### Worked example: lattice parameter a, density and formation energy of crystals of space group P4/nbm

Using MACE at the MACE-MPA-0 level, we computed the lattice parameter a, density and formation energy of 10 crystals of space group P4/nbm. The table collects these results. Mind that the mean atomic mass was not calculated in the same sense as the other columns: it is fixed by the chemical formula.

```
crystal	a (Å)	density (g/cm³)	formation energy (eV/atom)	mean atomic mass (u)
AuBi4	6.912	11.4	0.0256	206.58
PtSn4	6.528	9.0	-0.2838	133.98
CsErSe4	6.239	5.8	-1.1807	102.68
BaSrHf2O6	5.871	7.8	-3.5301	67.79
YNbO4	5.441	5.4	-3.2521	40.97
LaAl2BiO6	5.402	7.4	-2.8241	49.78
LaLuAl2O6	5.291	7.3	-3.4234	46.38
ZrGeO4	5.180	5.9	-2.6450	37.98
ZrTiO4	5.154	5.1	-3.3115	33.85
HfTiO4	5.088	7.6	-3.4107	48.39
```

No crystal in the table exceeds AuBi4 in density (11.4 g/cm³), and none falls below ZrTiO4 (5.1 g/cm³). In most cases, the crystal with the higher density also has the higher mean atomic mass. A counterexample is found in HfTiO4 and CsErSe4: 7.6 g/cm³ against 5.8 g/cm³ in density, so HfTiO4 has the higher density, but 48.39 u against 102.68 u in mean atomic mass, so its mean atomic mass is lower. Although CsErSe4 has the heavier atoms, it is less dense than HfTiO4. This is entirely due to the volume per atom, which is 29.6 Å³ for CsErSe4 and 10.6 Å³ for HfTiO4. Density is mean atomic mass over volume per atom, so the extra room more than offsets the extra mass. Among the crystals that contain oxygen, 7 in number, the density averages 6.6 g/cm³. The other crystals average 8.7 g/cm³.